We look at 14 sheets that contain tellurium. The table gives their ionisation energy and effective electron mass. The values were calculated in VASP with rev-vdW-DF2.

```
crystal	form	ionisation energy (eV)	electron mass (mₑ)
Sn4TeSe2S	2 layers	4.3	0.17
Ge4TeSeS2	single layer	4.7	0.21
WMoTeSe3	2 layers	4.8	0.53
WTe2	single layer	4.9	0.32
Sn2BiSb3Te8	2 layers	4.9	0.10
WMoTe4	single layer	5.0	0.45
MoTe2	4 layers	5.0	0.51
GeBi2Te4	2 layers	5.0	0.10
Sb2Te2Se	2 layers	5.0	0.10
GaTe	2 layers	5.1	0.25
CrSiTe3	2 layers	5.2	0.66
BiSb5Te9	single layer	5.2	0.09
WMoTe2S2	single layer	5.3	0.50
BiSbTe2Se	single layer	5.3	0.11
```

In this table, knowing the ionisation energy does not tell us much about the effective electron mass. Split the table in two. The 4 crystals that contain molybdenum have a mean effective electron mass of 0.50 mₑ. The rest have 0.21 mₑ. The effective electron mass ranges from 0.09 mₑ for BiSb5Te9 to 0.66 mₑ for CrSiTe3.